### Mean nearest-neighbour distance and surface energy of films with (001) faces

Below are 11 films with (001) faces. For each, the table gives mean nearest-neighbour distance and surface energy, calculated with PET-MAD-S 1.6 in UPET 0.3.1.

| crystal | crystal structure | film | mean nearest-neighbour distance (Å) | surface energy (J/m²) |
|---|---|---|---|---|
| Ta2VC3(001) | Immm | 13.7 Å | 2.13 | 3.6 |
| TaNb2C3(001) | Immm | 19.0 Å | 2.19 | 3.3 |
| Ir(001) | fcc | 11.6 Å | 2.67 | 3.0 |
| Zr2Ag(001) | I4/mmm | 6.0 Å | 2.94 | 2.5 |
| Hf3C2N(001) | I4/mmm | 6.9 Å | 2.24 | 2.0 |
| WSiGe(001) | Cmcm | 4.6 Å | 2.52 | 1.8 |
| Nb5Se2S2(001) | C2/m | 13.8 Å | 2.54 | 0.7 |
| ZnP2(001) | P4_32_12 | 9.2 Å | 2.23 | 0.6 |
| Ag2Te(001) | P2_1/c | 11.4 Å | 2.78 | 0.4 |
| NaTl(001) | Fd-3m | 3.7 Å | 3.13 | 0.4 |
| Pb(001) | fcc | 14.8 Å | 3.42 | 0.4 |

A mean surface energy of 3.0 J/m² holds for the 3 crystals that contain carbon. The remaining crystals average 1.2 J/m². Surface energy and mean nearest-neighbour distance tend to move in opposite directions. Where the surface energy is higher, the mean nearest-neighbour distance is mostly smaller. One exception is Ir(001) compared with ZnP2(001). The surface energy of Ir(001) is higher (3.0 J/m² against 0.6 J/m²). Its mean nearest-neighbour distance, 2.67 Å, is still larger than the 2.23 Å of ZnP2(001).